Crystals of space group P-3m1: band gaps

For 6 crystals of space group P-3m1, the band gaps were calculated with GLLB-SC in GPAW and collected in the table below. The structures used here had first been relaxed with PBEsol. No calculation was needed for the mean atomic mass, which followed from the formula.

```json
[
  {"crystal": "Mg3P2", "mean atomic mass (u)": 27.0, "band gap (eV)": 2.552},
  {"crystal": "Mg3Sb2", "mean atomic mass (u)": 63.3, "band gap (eV)": 0.932},
  {"crystal": "Mg2ZnO3", "mean atomic mass (u)": 27.0, "band gap (eV)": 5.619},
  {"crystal": "Ba3SrNb2O9", "mean atomic mass (u)": 55.3, "band gap (eV)": 5.613},
  {"crystal": "Mg3As2", "mean atomic mass (u)": 44.6, "band gap (eV)": 2.175},
  {"crystal": "CdPb2SeS2", "mean atomic mass (u)": 111.7, "band gap (eV)": 1.173}
]
```

The band gap was largest for Mg2ZnO3 and smallest for Mg3Sb2, with values of 5.619 eV and 0.932 eV. In most pairs of crystals, the one with the larger band gap had the lower mean atomic mass.

Ba3SrNb2O9 and Mg3P2 did not fit this. The band gap of Ba3SrNb2O9 was larger (5.613 eV against 2.552 eV), but its mean atomic mass, 55.3 u, was higher than the 27.0 u of Mg3P2. Along Mg3P2 2.552 eV, Mg3As2 2.175 eV, Mg3Sb2 0.932 eV, one element moved down its group while the others stayed the same, and each step lowered the band gap.